Density and mean nearest-neighbour distance of crystals that contain germanium

Here you find calculated density and mean nearest-neighbour distance for 8 crystals that contain germanium. The method is PBEsol, and the program is the unnamed code. Note the difference: the mean atomic mass is not computed. It is fixed by the formula.

```json
[
  {"crystal": "GeSn2Te3", "structure": "P-3m1", "mean atomic mass (u)": 115, "density (g/cm³)": 6.6, "mean nearest-neighbour distance (Å)": 3.056},
  {"crystal": "BaMgGe", "structure": "P4/nmm", "mean atomic mass (u)": 78, "density (g/cm³)": 4.7, "mean nearest-neighbour distance (Å)": 3.028},
  {"crystal": "SiGe2Sn", "structure": "P-4m2", "mean atomic mass (u)": 73, "density (g/cm³)": 4.9, "mean nearest-neighbour distance (Å)": 2.482},
  {"crystal": "Ge4TeS3", "structure": "R-3m", "mean atomic mass (u)": 64, "density (g/cm³)": 5.2, "mean nearest-neighbour distance (Å)": 2.717},
  {"crystal": "SiGe", "structure": "rock salt", "mean atomic mass (u)": 50, "density (g/cm³)": 4.8, "mean nearest-neighbour distance (Å)": 2.588},
  {"crystal": "Si7Ge3", "structure": "R3m", "mean atomic mass (u)": 41, "density (g/cm³)": 3.3, "mean nearest-neighbour distance (Å)": 2.368},
  {"crystal": "Si2Ge3C7", "structure": "Cm", "mean atomic mass (u)": 30, "density (g/cm³)": 4.3, "mean nearest-neighbour distance (Å)": 1.732},
  {"crystal": "Si9GeC2", "structure": "Cm", "mean atomic mass (u)": 29, "density (g/cm³)": 2.9, "mean nearest-neighbour distance (Å)": 2.071}
]
```

GeSn2Te3 has the highest density in the table, with 6.6 g/cm³. Si9GeC2 has the lowest density, with 2.9 g/cm³. Crystals with a higher mean atomic mass tend to have a higher density as well. Take BaMgGe and Ge4TeS3. The mean atomic mass of BaMgGe is higher (78 u vs. 64 u), but its density is lower (4.7 g/cm³ vs. 5.2 g/cm³). This goes against the trend. The volume per atom is 27.755 Å³ for BaMgGe and 20.588 Å³ for Ge4TeS3. This explains why BaMgGe is less dense, even with heavier atoms. Density is mass per atom divided by volume per atom. Of the crystals listed, 5 contain silicon. Their density averages 4.0 g/cm³, against 5.5 g/cm³ for the others.